The table below lists the electron affinity and minimum direct gap of 8 films that contain tellurium, as calculated with PBEsol in GPAW 26.7.0.

| crystal | crystal structure | film | electron affinity (eV) | minimum direct gap (eV) |
|---|---|---|---|---|
| CaTe(110) | rock salt | 15.6 Å | 3.01 | 1.27 |
| ZnAlSbTe(11-20) | R3m | 6.5 Å | 4.60 | 0.63 |
| HgTe(11-20) | wurtzite | 11.5 Å | 4.33 | 0.66 |
| HfGeTe4(110) | Cmc2_1 | 3.8 Å | 3.89 | 1.23 |
| In2Te5(100) | I4/m | 8.0 Å | 4.15 | 1.22 |
| Cd3TeSe2(11-20) | P3m1 | 4.4 Å | 3.71 | 1.90 |
| NbBiTe4(100) | Pmn2_1 | 3.8 Å | 4.03 | 1.53 |
| ZnHg2Te2Se(100) | Imm2 | 6.6 Å | 4.23 | 0.82 |

- The electron affinities range from 3.01 eV for CaTe(110) to 4.60 eV for ZnAlSbTe(11-20).
- In general, the minimum direct gap is smaller where the electron affinity is larger.
- A counterexample is Cd3TeSe2(11-20), whose electron affinity (3.71 eV) is larger than that of CaTe(110) (3.01 eV) but whose minimum direct gap (1.90 eV) is larger than the value for CaTe(110) (1.27 eV).